The data cover 7 crystals of the NiAs type. Their density of states near the Fermi level and Fermi velocity were computed in FLEUR at the PW91 level. These calculations start from structures relaxed with PBEsol. The mean atomic mass was taken from the formula, not from the calculations.

\begin{tabular}{lrrr}
\hline
crystal & DOS within 0.2 eV of the Fermi level (states/eV per atom) & mean atomic mass (u) & mean Fermi velocity (×10⁵ m/s) \\
\hline
NiSi & 0.42 & 43 & 7.240 \\
CoGe & 0.55 & 66 & 5.037 \\
NiSb & 0.50 & 90 & 6.164 \\
NiTe & 0.59 & 93 & 4.940 \\
PdSb & 0.46 & 114 & 7.675 \\
NiBi & 0.62 & 134 & 6.320 \\
PtSb & 0.46 & 158 & 7.587 \\
\hline
\end{tabular}

The highest Fermi velocity in the table belongs to PdSb, at 7.675 ×10⁵ m/s. The lowest belongs to NiTe, at 4.940 ×10⁵ m/s. The density of states near the Fermi level and the Fermi velocity tend to move in opposite directions. Where the density of states near the Fermi level is higher, the Fermi velocity is mostly lower. NiBi and CoGe form an exception. The density of states near the Fermi level of NiBi is 0.62 states/eV per atom, against 0.55 states/eV per atom for CoGe. The Fermi velocity of NiBi is 6.320 ×10⁵ m/s, which is higher than the 5.037 ×10⁵ m/s of CoGe. Consider the series NiSb 6.164 ×10⁵ m/s, PdSb 7.675 ×10⁵ m/s, PtSb 7.587 ×10⁵ m/s. One element moves down its group, but the Fermi velocity shows no steady trend. A mean Fermi velocity of 7.142 ×10⁵ m/s holds for the 3 crystals that contain antimony. The remaining crystals give a mean of 5.884 ×10⁵ m/s.